Data set: Young's modulus, Poisson's ratio, mean nearest-neighbour distance and Debye temperature of crystals of two elements

The table below covers 11 crystals of two elements and gives the Young's modulus, Poisson's ratio, mean nearest-neighbour distance and Debye temperature of each. PBEsol calculations in Quantum ESPRESSO supply every value.

\begin{tabular}{lrrrrr}
\hline
crystal & structure & Young's modulus (GPa) & Poisson's ratio & mean nearest-neighbour distance (Å) & elastic Debye temperature (K) \\
\hline
BaCl2 & fluorite & 35 & 0.3262 & 3.1351 & 200 \\
PdS & P4\_2/mmc & 57 & 0.4183 & 2.3137 & 229 \\
PbS & NiAs type & 70 & 0.2997 & 2.9701 & 210 \\
MnF2 & rutile & 75 & 0.3664 & 2.0802 & 375 \\
NiF2 & rutile & 112 & 0.3522 & 1.9812 & 439 \\
WS2 & Fd-3m & 146 & 0.2249 & 2.4136 & 347 \\
SrPd5 & P6/mmm & 148 & 0.3111 & 2.7473 & 310 \\
PdSi & Pnma & 176 & 0.3295 & 2.4308 & 402 \\
Nb7Au & Im-3m & 194 & 0.3338 & 2.8204 & 345 \\
MnB2 & P6/mmm & 456 & 0.2311 & 1.8897 & 962 \\
MnFe3 & Pmm2 & 500 & 0.2423 & 2.3850 & 715 \\
\hline
\end{tabular}

The Debye temperature ranges from 200 K for BaCl2 to 962 K for MnB2. As a rule, though not without exceptions, the mean nearest-neighbour distance is smaller where the Debye temperature is higher. PdSi breaks the pattern relative to PdS. Its Debye temperature is higher (402 K against 229 K), while its mean nearest-neighbour distance is larger (2.4308 Å against 2.3137 Å). The 3 crystals that contain manganese have a mean Debye temperature of 684 K. The others average 310 K.